This page gathers minimum direct gaps for 11 crystals that contain zirconium. None of these numbers are measured. They come from AM05 calculations run in SIESTA 5.4.2. The geometries come from an earlier relaxation with PBEsol. The mean atomic mass in the table is not a calculated result. It follows directly from the formula.

| crystal | structure | mean atomic mass (u) | minimum direct gap (eV) |
|---|---|---|---|
| SrCaZr2O6 | Fm-3m | 41 | 3.214 |
| ZrHf2SiO8 | Pmm2 | 50 | 1.702 |
| Ba2ZrTiO6 | P4/mmm | 51 | 2.017 |
| Zr2Hf2GeO10 | R-3m | 51 | 2.403 |
| ZrS2 | P2_1/c | 52 | 0.838 |
| ZrHf2TiO8 | Pmm2 | 52 | 2.309 |
| Ba2ZrSnO6 | P4/mmm | 58 | 2.377 |
| BaZr2PbO6 | I4mm | 62 | 3.244 |
| ZrHf3O8 | P-4m2 | 63 | 4.265 |
| Ba2ZrPbO6 | P4/mmm | 67 | 0.706 |
| ZrHf3Se8 | Amm2 | 105 | 0.274 |

Among these crystals, ZrHf3O8 has the largest minimum direct gap (4.265 eV) and ZrHf3Se8 the smallest (0.274 eV). In this table there is no clear relation between mean atomic mass and minimum direct gap. Keep in mind that not every crystal listed here has necessarily been made. Some are known only from calculations, and these calculations cannot show whether they can be made.